Below you find the volume per atom, formation energy and minimum direct gap of 11 crystals that contain lutetium. None of these values were measured. They were calculated with PBE in VASP 6.6.1.

| crystal | structure | volume per atom (Å³) | formation energy (eV/atom) | minimum direct gap (eV) |
|---|---|---|---|---|
| LuYO3 | R-3c | 14.027 | -3.4888 | 3.6 |
| La5LuO9 | P3m1 | 16.028 | -3.4224 | 3.8 |
| LuYSc2O6 | I-42m | 12.460 | -3.3282 | 3.1 |
| La2LuAlO6 | Cm | 14.789 | -3.2843 | 3.4 |
| LuYAl2O6 | R3 | 10.377 | -3.2706 | 5.3 |
| LaLu2AlO6 | Amm2 | 13.105 | -3.2616 | 3.6 |
| LuVO4 | P2_1 | 11.666 | -2.7633 | 1.8 |
| LuInSi2O7 | C2 | 12.686 | -2.7241 | 3.3 |
| LuInO3 | P3m1 | 12.776 | -2.5092 | 1.8 |
| LuAlS3 | C2/m | 21.076 | -1.4530 | 1.9 |
| LuAlGaN3 | Imm2 | 10.710 | -0.9122 | 1.7 |

The minimum direct gap is largest for LuYAl2O6. Its value is 5.3 eV. The minimum direct gap is smallest for LuAlGaN3. Its value is 1.7 eV. There is a tendency in the table. Crystals with a higher formation energy generally show a smaller minimum direct gap. It holds for most crystals, but not necessarily for all. Take LaLu2AlO6 and LuYSc2O6 as a counterexample. Their formation energy values are -3.2616 eV/atom and -3.3282 eV/atom. Their minimum direct gap values are 3.6 eV and 3.1 eV. So LaLu2AlO6 has the higher formation energy, but its minimum direct gap is larger. Likewise, LuYAl2O6 and LuYO3 do not fit the tendency. The formation energy of LuYAl2O6, -3.2706 eV/atom, is higher than the -3.4888 eV/atom of LuYO3. Even so, LuYAl2O6 has the larger minimum direct gap. Its value is 5.3 eV, while LuYO3 has 3.6 eV. A similar formation energy does not mean a similar minimum direct gap. LuYSc2O6 has -3.3282 eV/atom and LuYAl2O6 has -3.2706 eV/atom. Yet their minimum direct gap values are 3.1 eV and 5.3 eV. PBE usually gives volumes slightly larger than measured ones. So its densities are slightly too low.